Calculated density and volume per atom of crystals that contain lead

For 12 crystals that contain lead, the density and volume per atom were computed with PET-MAD-S 1.6, using UPET. The results are given in the table. Keep in mind that the mean atomic mass is taken from the formula and is not an outcome of the calculations.

| crystal | mean atomic mass (u) | density (g/cm³) | volume per atom (Å³) |
|---|---|---|---|
| ScAuPb2 (Heusler) | 164 | 11.237 | 24.25 |
| WPbO4 (I4_1/a) | 76 | 8.412 | 14.97 |
| SiSnPb3 (R3m) | 154 | 7.139 | 35.74 |
| BaZr2PbO6 (P4/mmm) | 62 | 7.082 | 14.61 |
| PbTiO3 (I4/m) | 61 | 6.862 | 14.67 |
| NaPb (R-3m) | 115 | 6.618 | 28.88 |
| CdSnPb2S4 (P4/mmm) | 97 | 6.483 | 24.77 |
| CdPb3Te3S (Pmm2) | 144 | 5.827 | 40.92 |
| Ge9Pb (R3m) | 86 | 5.755 | 24.84 |
| Cd4Pb4SeS7 (Cm) | 99 | 5.650 | 29.06 |
| Si2Ge4SnPb (Pm) | 84 | 5.430 | 25.71 |
| MgCdSn2PbS5 (Fmm2) | 74 | 5.324 | 23.13 |

Crystals with a higher mean atomic mass mostly have a larger volume per atom as well, though this is a tendency and not a strict rule. ScAuPb2 and Cd4Pb4SeS7 go against this trend. ScAuPb2 has the higher mean atomic mass of the two (164 u against 99 u), yet its volume per atom (24.25 Å³) is smaller than that of Cd4Pb4SeS7 (29.06 Å³).

Averaged over the 3 crystals that contain oxygen, the volume per atom is 14.75 Å³. For the remaining crystals the mean is 28.59 Å³. Of all the crystals listed, CdPb3Te3S has the largest volume per atom, at 40.92 Å³. The smallest value belongs to BaZr2PbO6, at 14.61 Å³.